Crystals that contain phosphorus: computed elastic constant C12, elastic constant C13 and minimum direct gap

Each row is one of 9 crystals that contain phosphorus. The columns hold the elastic constant C12, elastic constant C13 and minimum direct gap. We calculated them in VASP 6.6.1 with PBEsol.

| crystal | structure | C12 (GPa) | C13 (GPa) | minimum direct gap (eV) |
|---|---|---|---|---|
| HgP2 | P6_3/mmc | 24.1 | 13.0 | 0.244 |
| Sr6SbPN2 | P4/mmm | 19.4 | 17.9 | 0.254 |
| AlGa2SbP2 | I-4m2 | 27.9 | 52.7 | 0.469 |
| AlB2P3 | I-4m2 | 33.6 | 77.2 | 0.578 |
| Al3Sb2P | I-4m2 | 28.0 | 47.1 | 0.770 |
| AlIn3P4 | P-4m2 | 32.9 | 56.1 | 1.071 |
| Ca2ZnP2 | I4/mmm | 31.2 | 9.3 | 1.085 |
| Ga4InP5 | R3m | 48.0 | 40.0 | 1.101 |
| CdP2O6 | P-31m | 151.6 | 82.9 | 4.570 |

The minimum direct gap spans a range from 0.244 eV for HgP2 to 4.570 eV for CdP2O6. Crystals with a larger minimum direct gap tend to have a higher elastic constant C12 as well. Take Ca2ZnP2 and AlB2P3. The minimum direct gap of Ca2ZnP2 is larger, 1.085 eV against 0.578 eV. But its elastic constant C12 is lower, 31.2 GPa against 33.6 GPa.